## Table of mean nearest-neighbour distance and density for crystals of four elements

Below are the mean nearest-neighbour distance and density of 13 crystals of four elements. None of these numbers are measured. They come from PET-OMat-S calculations done in UPET. The mean atomic mass column comes from the chemical formula alone, not from the calculations.

```
crystal,structure,mean atomic mass (u),mean nearest-neighbour distance (Å),density (g/cm³)
TaNbRu9W,P3m1,113.9,2.7234,12.90
In5Sb3AsP,R3m,104.5,2.7279,5.25
NiPtIr3Si5,P4mm,97.1,2.5677,12.13
V4AlPd2Bi,Cm,81.6,2.5367,8.62
CdCo6Hg2Si3,Cmmm,79.3,2.4621,10.14
In2Cu2TeS3,C2,72.6,2.4113,5.06
CuAgP2Se2,Pmc2_1,65.2,2.2921,5.02
Cd2Co3Cu3N2,P-4m2,62.0,2.1029,8.67
YTiCdSi2,P3m1,61.1,2.6682,4.72
Sc6AlHgC2,P4/mmm,52.1,2.4478,4.67
Li2ZnCdP2,R3m,42.3,2.5208,4.00
LuSc2AlO6,P-6m2,38.8,2.0229,5.28
KLaMg2O4,P4/mmm,36.3,2.2158,4.02
```

On the whole, the mean atomic mass rises along with the density: where the density is higher, the mean atomic mass is usually higher too. CdCo6Hg2Si3 and In5Sb3AsP are a case where the trend breaks. Although CdCo6Hg2Si3 has the higher density, at 10.14 g/cm³ versus 5.25 g/cm³, its mean atomic mass is lower, at 79.3 u versus 104.5 u. Comparing the two, In5Sb3AsP has the heavier atoms but the lower density. That is because its volume per atom of 33.09 Å³ is larger than the 12.99 Å³ of CdCo6Hg2Si3, and density is the mean atomic mass divided by this volume. A similar case is LuSc2AlO6 against CuAgP2Se2. The density of LuSc2AlO6 is higher (5.28 g/cm³ versus 5.02 g/cm³), but its mean atomic mass of 38.8 u is lower than the 65.2 u of CuAgP2Se2. CuAgP2Se2 ends up less dense even though its atoms weigh more on average. They are simply spread out more, with a volume per atom of 21.59 Å³ against 12.19 Å³ for LuSc2AlO6. Because density is mean atomic mass over volume per atom, this is enough to put CuAgP2Se2 below LuSc2AlO6. Splitting the table helps here: the 3 crystals that contain phosphorus average 4.76 g/cm³ in density, the others 7.62 g/cm³. With densities of 5.25 g/cm³ and 5.28 g/cm³, In5Sb3AsP and LuSc2AlO6 are very close in density. Their mean atomic masses, 104.5 u and 38.8 u, are not. TaNbRu9W has the highest density, at 12.90 g/cm³, while Li2ZnCdP2 has the lowest, at 4.00 g/cm³.